# Calculated volume per atom and estimated Vickers hardness of crystals of space group P3m1 that contain arsenic

Below, the volume per atom and estimated Vickers hardness are listed for 15 crystals of space group P3m1 that contain arsenic. These values were obtained from calculations with PET-OMat-S in UPET. It should be kept in mind that these calculations do not establish whether every crystal listed can be made. Some are known only on paper.

```
crystal      volume per atom (Å³)  estimated Vickers hardness (GPa)
In6Sb3As2P                 32.479                              3.01
Al2InSb2As                 29.963                              3.93
AlIn5As3N3                 21.300                              4.17
Ga3InSb2As2                28.408                              4.24
AlIn2AsP2                  25.430                              4.80
Al6Sb3As2P                 26.289                              4.87
Al2GaAs2N                  19.326                              4.89
Ga3SbAs2                   25.877                              4.97
Al2InAs3                   25.448                              5.05
Al4SbAs3                   25.133                              5.19
Ga3As2N                    19.586                              5.38
Al3Ga3SbAs5                24.741                              5.72
AlGa2As3                   23.716                              5.95
Ga5BAs6                    22.128                              6.15
Ga3InAsN3                  15.431                              7.94
```

Where the estimated Vickers hardness is higher, the volume per atom is mostly smaller. Against this tendency, Al2InAs3 has a higher estimated Vickers hardness than AlIn5As3N3 (5.05 GPa against 4.17 GPa) and still a larger volume per atom (25.448 Å³ against 21.300 Å³). The volume per atom ranges from 15.431 Å³ for Ga3InAsN3 to 32.479 Å³ for In6Sb3As2P.